Using GPAW 26.7.0 at the PBE+D3(BJ) level, we calculated the outward shift of the neighbours, maximum shift of a host atom and defect formation energy of 9 point defects in crystals that contain sulfur. The results are tabulated below.

| crystal | crystal structure | defect | mean outward shift of neighbours (Å) | max. shift of a host atom (Å) | defect formation energy (eV) |
|---|---|---|---|---|---|
| Mo2SeS3 | P3m1 | S-on-Mo antisite (next to 6 S), cell of 24 atoms | 0.04 | 0.136 | 6.19 |
| WSeS | P-3m1 | W vacancy, cell of 23 atoms | -0.03 | 0.121 | 5.36 |
| NbW2MoS8 | P-6m2 | S vacancy (site 3 of 4), cell of 35 atoms | -0.03 | 0.033 | 3.58 |
| VMoS4 | P-6m2 | S vacancy (next to 3 Mo), cell of 23 atoms | -0.02 | 0.037 | 3.30 |
| NbMoSe2S2 | P3m1 | Se vacancy (next to 3 Mo), cell of 23 atoms | -0.03 | 0.044 | 3.27 |
| TaMoS4 | P-3m1 | S vacancy (site 1 of 4), cell of 35 atoms | 0.16 | 0.371 | 3.22 |
| Nb2SeS3 | P3m1 | Se vacancy, cell of 23 atoms | 0.14 | 0.379 | 2.17 |
| Sn3SeS5 | P3m1 | Se-on-S antisite (site 5 of 5), cell of 36 atoms | 0.02 | 0.047 | 0.31 |
| NbW3Se3S5 | Cm | S-on-Se antisite (next to 3 W), cell of 24 atoms | -0.03 | 0.036 | -0.54 |

Sorting the table by maximum shift of a host atom shows the outward shift of the neighbours generally increasing as well, with some exceptions. The tendency does not hold for the W vacancy in WSeS and the S vacancy in VMoS4. The maximum shift of a host atom is 0.121 Å for the W vacancy in WSeS and 0.037 Å for the S vacancy in VMoS4, while the outward shift of the neighbours is -0.03 Å and -0.02 Å respectively, so the outward shift of the neighbours of the W vacancy in WSeS is smaller. The mean outward shift of the neighbours is -0.03 Å among the 3 crystals that contain tungsten and 0.05 Å among the rest. The energies below are for neutral defects, taking the pure elements as the source and sink of the exchanged atoms.